Calculations with PBE, run in the unnamed plane-wave code, provide the maximum atomic spin moment, density and density of states near the Fermi level of the 14 crystals that contain cobalt below. The mean atomic mass listed here derives from the formula and needs no calculation.

```
crystal     structure  max. spin moment of an atom (μB)  density (g/cm³)  mean atomic mass (u)  DOS within 0.2 eV of the Fermi level (states/eV per atom)
InCoAgSb       Pmn2_1                             0.602             8.22                   101                                                       0.59
CoSi        CsCl type                             0.620             6.69                    44                                                       0.82
Zr2VCoH6         Amm2                             0.640             5.91                    30                                                       0.44
CoH         rock salt                             1.191             7.84                    30                                                       0.63
FeCoB2          I-4m2                             1.578             7.13                    34                                                       0.51
CoPd             R-3m                             1.958            10.26                    83                                                       1.13
Mg2CoGeO4         R3m                             2.455             4.82                    31                                                       0.37
Na2CoRuO4        C2/m                             2.576             5.17                    34                                                       0.57
FeCo2          I4/mmm                             2.602             8.57                    58                                                       0.79
FeCo             Cmmm                             2.618             8.34                    57                                                       0.83
Fe2CoNi5         Pmmm                             2.845             8.67                    58                                                       0.65
MnCoNiPd         Pmmm                             3.355             9.12                    70                                                       1.07
Mn3Co3Pt2        P4mm                             3.473            11.37                    91                                                       0.95
MnCoPd3Pt3      P-4m2                             3.855            14.25                   127                                                       1.14
```

At 1.14 states/eV per atom, the density of states near the Fermi level of MnCoPd3Pt3 is the highest in the table. The lowest density of states near the Fermi level belongs to Mg2CoGeO4, with 0.37 states/eV per atom. In most pairs of crystals, the one with the higher density of states near the Fermi level also has the higher density. Compared with InCoAgSb, CoSi has a higher density of states near the Fermi level (0.82 states/eV per atom against 0.59 states/eV per atom) and still a density that is lower (6.69 g/cm³ against 8.22 g/cm³). A mean density of states near the Fermi level of 1.11 states/eV per atom holds for the 3 crystals that contain palladium, against 0.65 states/eV per atom for the rest. Such calculations do not reveal whether each of these crystals can be made. A few of them exist only on paper.